# Densities of states near the Fermi level of crystals that contain carbon

With r2SCAN+rVV10 in VASP 6.6.1, the densities of states near the Fermi level were calculated for 8 crystals that contain carbon. The table collects the results. For the crystal structures, a prior relaxation with r2SCAN was used. Unlike the other columns, the mean atomic mass was not calculated but taken from the formula.

```
crystal     structure  mean atomic mass (u)  DOS within 0.2 eV of the Fermi level (states/eV per atom)
Zr2W2C3           R3m                 83.74                                                       0.41
PtSnPb4C4        P3m1                119.06                                                       0.46
LiC6           P6/mmm                 11.29                                                       0.15
HfVCN             R3m                 63.86                                                       0.44
TaV2CN2          Amm2                 53.81                                                       0.59
HfTa3Al2C2       P3m1                 99.92                                                       0.30
Si2Ge3Pb2C         Pm                 87.56                                                       0.10
Zr2InC       P6_3/mmc                 77.32                                                       0.26
```

Of all entries, TaV2CN2 has the highest density of states near the Fermi level (0.59 states/eV per atom) and Si2Ge3Pb2C the lowest (0.10 states/eV per atom). Sorting the entries by mean atomic mass does not put them in any recognisable order of density of states near the Fermi level.